### Table of minimum direct gap and electron affinity for films with (110) faces

The table lists the minimum direct gap and electron affinity of 6 films with (110) faces, calculated with HISS+SOC in the unnamed code. The structures are relaxed with HSE06 first and then used as they are.

| crystal | crystal structure | film | minimum direct gap (eV) | electron affinity (eV) |
|---|---|---|---|---|
| Bi2SeO6(110) | Ccce | 5.3 Å | 4.6 | 3.099 |
| Mg2SbN3(110) | Cmc2_1 | 10.2 Å | 3.0 | 3.608 |
| GaAlAs2(110) | I-42d | 14.0 Å | 2.3 | 4.143 |
| CdSiP2(110) | I-42d | 14.0 Å | 2.2 | 4.113 |
| GaAlSb2(110) | I-42d | 8.7 Å | 1.9 | 3.885 |
| Ba4P2O(110) | Cmce | 13.0 Å | 1.6 | 1.204 |

In this set the electron affinity does not follow the minimum direct gap in any clear way.